## Crystals that contain oxygen: band gaps

We consider 12 crystals that contain oxygen. Their band gaps, given in the table, are results of PBE0+D3(BJ)-ATM calculations carried out in the unnamed plane-wave code. The geometries were not optimized anew: they had been relaxed beforehand with PBE. The mean atomic mass is given for reference. It is determined by the formula rather than by the calculations.

```
crystal,band gap (eV),mean atomic mass (u)
BaSrTi2O6 (P4mm),4.041,41.7
Ba2HfTiO6 (Pmm2),4.705,59.7
LuPO4 (I4_1/amd),8.459,45.0
Ba3Ti2SnO9 (P4/mmm),3.934,51.4
BaSrCa2Ti4O12 (I4/mmm),4.002,34.4
ZrZnO3 (C2/m),5.728,40.9
TiSe2O6 (P2_1/c),4.699,33.5
K2La2ZrSn3O12 (I4mm),4.808,49.8
KLaZr2O6 (P4/mmm),5.259,45.6
KLaZrSnO6 (I4/mmm),6.268,48.4
BaSrHf2O6 (Pmm2),5.970,67.8
BiPO4 (I4_1/amd),6.460,50.7
```

The band gap ranges from 3.934 eV for Ba3Ti2SnO9 to 8.459 eV for LuPO4. No consistent connection between the mean atomic mass and the band gap can be discerned in these data. The mean band gap is 4.276 eV among the 5 crystals that contain titanium and 6.136 eV among the rest. It should be borne in mind that calculations of this kind do not show whether all of these crystals can be made. Some of them exist only on paper.